Fermi velocity and formation energy for crystals of the Cu3Au type

Each of the 15 crystals of the Cu3Au type below appears with its Fermi velocity and formation energy, computed with PBEsol in Quantum ESPRESSO 7.5.

```
crystal  mean Fermi velocity (×10⁵ m/s)  formation energy (eV/atom)
AlPt3                              3.87                       −0.70
LaSn3                              6.32                       −0.65
AlPd3                              3.52                       −0.62
Sc3Sn                              1.94                       −0.47
AlNi3                              2.39                       −0.43
Pd3Pb                              2.10                       −0.31
CaTl3                              8.99                       −0.28
TaRu3                              4.90                       −0.18
MgAg3                             12.64                       −0.17
TaFe3                              3.27                       −0.06
Mg3Sc                              4.34                       −0.03
V3Zn                               2.45                        0.06
Fe3Au                              3.64                        0.14
Co3Au                              3.45                        0.17
NbW3                               3.52                        0.50
```

At 12.64 ×10⁵ m/s, the Fermi velocity of MgAg3 is the highest in the table, while Sc3Sn has the lowest, 1.94 ×10⁵ m/s. Sorting the entries by Fermi velocity gives no recognizable pattern in the formation energy. Replacing one element by the next heavier member of its group raises the Fermi velocity each time: AlNi3 2.39 ×10⁵ m/s, AlPd3 3.52 ×10⁵ m/s, AlPt3 3.87 ×10⁵ m/s.